Table of minimum direct gaps, calculated with rev-vdW-DF2 in Quantum ESPRESSO 7.5, covering 9 crystals that contain selenium. Unlike the other columns, the mean atomic mass follows from the formula alone.

| crystal | structure | minimum direct gap (eV) | mean atomic mass (u) |
|---|---|---|---|
| GeSnTeSe | P2_1/m | 0.5 | 99.48 |
| GeSe2 | Fdd2 | 1.3 | 76.86 |
| SnAsSe3 | R-3 | 0.4 | 86.11 |
| H2SeO4 | P2_12_12_1 | 3.2 | 20.71 |
| PtSn3SeS7 | P3m1 | 1.1 | 71.22 |
| Sn8Se7S | Cm | 0.9 | 95.91 |
| HgPbSeS | P3m1 | 0.4 | 129.71 |
| GePbSeS | Amm2 | 0.9 | 97.72 |
| GeSnSe2 | Pm | 0.6 | 87.32 |

- There is a general tendency here for a larger minimum direct gap to go with a lower mean atomic mass.
- The trend fails for GePbSeS and SnAsSe3. Although the minimum direct gap of GePbSeS is larger (0.9 eV, against 0.4 eV), its mean atomic mass is higher, at 97.72 u against 86.11 u.
- Split by whether they contain tin: 5 crystals do, with a mean minimum direct gap of 0.7 eV, and the rest average 1.5 eV.

Whether every crystal here can be made is not something these calculations show. Some are purely on paper.